Calculated elastic constant C12 and density for elemental crystals

The table lists elastic constant C12 and density for 15 elemental crystals, calculated with WC in SIESTA 5.4.2.

```
crystal  structure  C12 (GPa)  density (g/cm³)
W              bcc      220.6           19.293
Rh             fcc      207.1           12.519
Pb             fcc       42.1           11.161
Ag             bcc      123.2           10.529
Fe             fcc      100.1            9.274
Cd             fcc       48.9            9.007
In             fcc       44.1            7.327
In          I4/mmm       42.6            7.268
In             bcc       43.5            7.244
Sn         diamond       32.2            5.558
Se          P3_221       14.2            5.374
Ge         diamond       47.0            5.131
Ti             fcc      112.2            4.748
Na          I4/mmm        8.8            1.050
Li             bcc       12.7            0.573
```

The density is highest for W, at 19.293 g/cm³, and lowest for Li, at 0.573 g/cm³. The elastic constant C12 and the density largely follow each other: a higher elastic constant C12 usually comes with a higher density. An exception: the elastic constant C12 of Ti is higher than that of Pb (112.2 GPa against 42.1 GPa), whereas its density is lower (4.748 g/cm³ against 11.161 g/cm³).